Crystals that contain molybdenum and their calculated mean nearest-neighbour distance, formation energy and density

Each of the 10 crystals that contain molybdenum in the table was calculated with r2SCAN in VASP, and the rows give the resulting mean nearest-neighbour distance, formation energy and density.

| crystal | structure | mean nearest-neighbour distance (Å) | formation energy (eV/atom) | density (g/cm³) |
|---|---|---|---|---|
| MoP2 | P6/mmm | 2.482 | 0.59 | 6.3 |
| Al7Rh3WMo | P312 | 2.625 | -0.39 | 7.4 |
| Mo3B2C | Amm2 | 1.905 | -0.07 | 8.1 |
| Mo3P2 | P4/mbm | 2.483 | -0.26 | 8.3 |
| HfTi2MoN4 | P4mm | 2.110 | -1.53 | 8.6 |
| NbMoN | P4/nmm | 2.172 | -0.93 | 9.0 |
| Mo8N5 | P-4m2 | 2.107 | -0.33 | 9.3 |
| CoMo | Pmma | 2.572 | 0.17 | 10.2 |
| TaVMoC2 | R3m | 2.116 | -0.47 | 10.2 |
| TaMo | CsCl type | 2.787 | -0.19 | 13.8 |

In these data the mean nearest-neighbour distance does not follow the formation energy in any evident way. Of all crystals in the table, MoP2 has the highest formation energy, at 0.59 eV/atom, and HfTi2MoN4 the lowest, at -1.53 eV/atom. If only the 3 crystals that contain nitrogen are taken, the mean formation energy is -0.93 eV/atom. For the crystals that remain it is -0.09 eV/atom.